## Volume per atom and Fermi velocity: values for crystals that contain yttrium

Listed here are 9 crystals that contain yttrium with their volume per atom and Fermi velocity. The values were calculated with PBE, using CP2K 2026.2.

| crystal | structure | volume per atom (Å³) | mean Fermi velocity (×10⁵ m/s) |
|---|---|---|---|
| LuYBiSb | R3m | 30.155 | 7.1 |
| YInCu2 | Heusler | 18.556 | 6.9 |
| LuYBiAs | R3m | 27.350 | 6.7 |
| YGa2 | P6/mmm | 21.167 | 6.5 |
| YZnPt | I4mm | 19.575 | 5.3 |
| YGe | Cmcm | 23.103 | 4.6 |
| YNiC2 | Amm2 | 12.265 | 3.5 |
| YHf2Nb | Pmm2 | 23.375 | 2.7 |
| YAuTe2 | R3m | 36.118 | 2.0 |

Sorting the crystals by volume per atom leaves the Fermi velocity without any clear pattern. At one end of the range stands LuYBiSb, with a Fermi velocity of 7.1 ×10⁵ m/s. At the other stands YAuTe2, with 2.0 ×10⁵ m/s. PBE usually gives volumes slightly larger than measured, and so densities slightly too low.